Below are 6 crystals of space group P4/mmm. For each one, the table shows the mean nearest-neighbour distance, density of states near the Fermi level and net spin moment per atom that come out of our revPBE calculations in SIESTA.

| crystal | mean nearest-neighbour distance (Å) | DOS within 0.2 eV of the Fermi level (states/eV per atom) | net moment per atom (μB) |
|---|---|---|---|
| Sr2MnCoO5 | 2.077 | 0.7 | 0.674 |
| NbCr3N4 | 2.086 | 0.4 | 1.013 |
| AlRuBi2O6 | 2.091 | 0.3 | 0.117 |
| TaCrC2 | 2.179 | 0.4 | 0.581 |
| Co2Cu | 2.400 | 1.5 | 1.214 |
| FeNi | 2.546 | 0.7 | 1.687 |

- If we compare any two crystals, the one with the higher density of states near the Fermi level most often has the larger net spin moment per atom as well.
- One exception shows up with Sr2MnCoO5 and NbCr3N4: Sr2MnCoO5 has the higher density of states near the Fermi level (0.7 states/eV per atom against 0.4 states/eV per atom), and still its net spin moment per atom is smaller, 0.674 μB against 1.013 μB.
- FeNi has the largest net spin moment per atom in the table, 1.687 μB, and AlRuBi2O6 has the smallest, 0.117 μB.